Calculations with PBEsol in GPAW 26.7.0 give the isotopically pure lattice thermal conductivity at 300 K, formation energy and minimum optical phonon frequency of the 12 crystals that contain silicon listed here. The mean atomic mass follows from the formula alone and does not come from the calculations.

| crystal | structure | lattice thermal conductivity at 300 K, single isotopes (W/(m K)) | mean atomic mass (u) | formation energy (eV/atom) | min. optical phonon at Γ (cm⁻¹) |
|---|---|---|---|---|---|
| SiGe5 | P3m1 | 43.1 | 65.21 | 0.0105 | 54.9 |
| Si2As2O | Cmc2_1 | 12.7 | 44.40 | -0.6629 | 69.3 |
| Si4GeSn | I-4m2 | 35.5 | 50.61 | 0.0858 | 75.2 |
| Si5Ge3 | P-43m | 83.6 | 44.79 | 0.0201 | 91.6 |
| SiO2 | P3_121 | 5.5 | 20.03 | -2.7692 | 121.6 |
| TiSi2C3 | P3m1 | 134.2 | 23.34 | -0.1192 | 128.4 |
| SiO2 | I-42d | 10.4 | 20.03 | -2.7720 | 138.6 |
| Si7SnC8 | F-43m | 182.1 | 25.71 | -0.0615 | 160.3 |
| GeSiC2 | R3m | 237.5 | 31.18 | 0.0787 | 201.8 |
| FeSi | P2_13 | 23.1 | 41.97 | -0.6140 | 210.6 |
| GeSiC2 | P-4m2 | 358.0 | 31.18 | 0.0703 | 279.6 |
| Si3C5 | P-43m | 258.1 | 18.04 | 0.1725 | 374.0 |

Of the crystals in the table, GeSiC2 (P-4m2) has the highest isotopically pure lattice thermal conductivity at 300 K at 358.0 W/(m K), and SiO2 (P3_121) has the lowest, at 5.5 W/(m K). Crystals with a higher isotopically pure lattice thermal conductivity at 300 K tend to have a higher formation energy as well. Si7SnC8 and Si4GeSn go against this tendency. The isotopically pure lattice thermal conductivity at 300 K of Si7SnC8 is higher (182.1 W/(m K) against 35.5 W/(m K)), while its formation energy is lower: -0.0615 eV/atom against 0.0858 eV/atom. A mean isotopically pure lattice thermal conductivity at 300 K of 234.0 W/(m K) is found for the 5 crystals that contain carbon, against 30.6 W/(m K) for all other entries.